The values below are density of states near the Fermi level and mean nearest-neighbour distance of 15 films that contain zirconium, computed with PBE as implemented in GPAW.

| crystal | crystal structure | film | DOS within 0.2 eV of the Fermi level (states/eV per atom) | mean nearest-neighbour distance (Å) |
|---|---|---|---|---|
| Zr3Ga2(100) | P4/mbm | 7.4 Å | 1.47 | 2.75 |
| ZrHf3(10-10) | – | 11 Å, Zr at the surface | 1.35 | 3.11 |
| Zr3Hf2Al(11-20) | – | 10 Å, Al at the surface | 1.23 | 3.00 |
| Zr3Si2(100) | P4/mbm | 7.1 Å | 1.12 | 2.63 |
| Zr2NiSi(001) | – | 8 Å, Si at the surface | 1.07 | 2.59 |
| Zr2AlNi(001) | – | 8 Å, Al at the surface | 0.97 | 2.63 |
| Zr2NiPt(001) | – | 8 Å, Pt at the surface | 0.91 | 2.67 |
| ZrSi(010) | Pnma | 3.8 Å | 0.62 | 2.57 |
| ZrTiSi2(100) | – | 8 Å, Ti at the surface | 0.58 | 2.51 |
| ZrTi2N3(10-10) | P-3m1 | 8.0 Å | 0.55 | 2.04 |
| ZrNbC2(11-20) | R-3m | 4.9 Å | 0.55 | 2.20 |
| ZrGe(001) | Pnma | 10.8 Å | 0.53 | 2.72 |
| ZrSi2(001) | Cmcm | 5.5 Å | 0.52 | 2.54 |
| Zr3Pt2Si5(010) | – | 10 Å, Pt at the surface | 0.48 | 2.53 |
| ZrTiSi4(110) | F222 | 4.3 Å | 0.46 | 2.48 |

Most crystals with a higher density of states near the Fermi level also show a larger mean nearest-neighbour distance, although the pattern is not strict. Zr2NiSi(001) has a higher density of states near the Fermi level than ZrGe(001) (1.07 states/eV per atom against 0.53 states/eV per atom), yet its mean nearest-neighbour distance is smaller: 2.59 Å against 2.72 Å. Another counterexample is found in ZrTi2N3(10-10) and Zr3Pt2Si5(010). With 0.55 states/eV per atom, ZrTi2N3(10-10) has a higher density of states near the Fermi level than Zr3Pt2Si5(010) with 0.48 states/eV per atom, while its mean nearest-neighbour distance (2.04 Å) is smaller than that of Zr3Pt2Si5(010) (2.53 Å). The 3 crystals that contain titanium have a mean density of states near the Fermi level of 0.53 states/eV per atom, the others a mean of 0.90 states/eV per atom.